# Computed distance to the site's neighbours and density of states near the Fermi level of point defects in crystals that contain lithium

Here we list distance to the site's neighbours and density of states near the Fermi level for 7 point defects in crystals that contain lithium. The calculations used PBE and were run in GPAW 26.7.0.

| crystal | crystal structure | defect | mean distance to neighbours (Å) | DOS within 0.4 eV of the Fermi level (states/eV per atom) |
|---|---|---|---|---|
| Li | bcc | Y-doped, cell of 54 atoms | 3.20 | 0.525 |
| LiSc2Ga2 | P4/mbm | Hf-doped, cell of 30 atoms | 3.20 | 0.725 |
| LiScSn | half-Heusler | Pb-doped, cell of 24 atoms | 3.00 | 0.367 |
| Li3Ag5 | P3m1 | 20% Zn | 2.86 | 0.330 |
| LiMg2Pt | R-3m | 25% Pd, +2% biaxial strain in the (111) plane | 2.83 | 0.371 |
| LiIn2Cu3 | P-3m1 | 16.7% Ag | 2.78 | 0.381 |
| BaNaLi4Si2 | Pmm2 | 25% Ga | 2.71 | 0.285 |

Crystals with a higher density of states near the Fermi level mostly have a larger distance to the site's neighbours as well. There are exceptions. Compare LiIn2Cu3 with 16.7% Ag and Pb-doped LiScSn. LiIn2Cu3 with 16.7% Ag has the higher density of states near the Fermi level, 0.381 states/eV per atom against 0.367 states/eV per atom. But its distance to the site's neighbours is smaller, 2.78 Å against 3.00 Å. Among these crystals, the density of states near the Fermi level of Hf-doped LiSc2Ga2 is highest, at 0.725 states/eV per atom. The density of states near the Fermi level of BaNaLi4Si2 with 25% Ga is lowest, at 0.285 states/eV per atom.